What follows is a table of 6 crystals with the fcc structure together with their transverse speed of sound and elastic constant C11, each value calculated with revTPSS in VASP.

```
crystal  transverse speed of sound (km/s)  C11 (GPa)
Ti                                   3.00     145.96
Au                                   1.26     197.80
Pd                                   2.13     246.94
Cu                                   2.66     222.16
Pt                                   1.71     357.61
Ni                                   3.49     335.13
```

No clear connection between the elastic constant C11 and the transverse speed of sound can be seen in these results. The highest transverse speed of sound in this set belongs to Ni (3.49 km/s), and the lowest transverse speed of sound belongs to Au (1.26 km/s).